## Single layers and their calculated electron affinity, band gap and ionisation energy

The electron affinity, band gap and ionisation energy of the 13 single layers in the following table are calculated values, obtained with PBE0@PBE as implemented in GPAW. Before these calculations, all structures were relaxed with PBE.

| crystal | electron affinity (eV) | band gap (eV) | ionisation energy (eV) |
|---|---|---|---|
| ZnGeBr6 | 5.03 | 3.2 | 8.3 |
| PbBr2 | 3.70 | 4.3 | 8.0 |
| BN | 0.69 | 6.3 | 7.0 |
| SbI3 | 3.52 | 3.5 | 7.0 |
| AuCl | 2.75 | 4.0 | 6.8 |
| Bi2TeSe2 | 4.44 | 2.2 | 6.7 |
| BiSbTeSe2 | 4.39 | 1.9 | 6.3 |
| Sb4Se5S | 4.50 | 1.5 | 6.0 |
| Bi3SbTe6 | 4.07 | 1.8 | 5.9 |
| WSe2 | 2.97 | 2.7 | 5.6 |
| Mo3Te2Se4 | 3.13 | 2.4 | 5.6 |
| Sb2Te3 | 3.73 | 1.8 | 5.5 |
| Ge4Te3Se | 2.85 | 1.9 | 4.8 |

The ionisation energy and the band gap tend to rise together: where the ionisation energy is higher, the band gap is mostly larger too. This is not without exceptions. BiSbTeSe2, whose ionisation energy of 6.3 eV is higher than that of WSe2 (5.6 eV), has a band gap of 1.9 eV, which is smaller than the 2.7 eV of WSe2. Another case of this kind is found in Sb4Se5S and Ge4Te3Se. At 6.0 eV, the ionisation energy of Sb4Se5S is higher than the 4.8 eV of Ge4Te3Se, but the band gap of Sb4Se5S, 1.5 eV, is smaller than the 1.9 eV of Ge4Te3Se. Among the entries, BN has the largest band gap at 6.3 eV, while Sb4Se5S has the smallest, at 1.5 eV. The 6 crystals that contain tellurium have a mean band gap of 2.0 eV, while the remaining ones average 3.6 eV.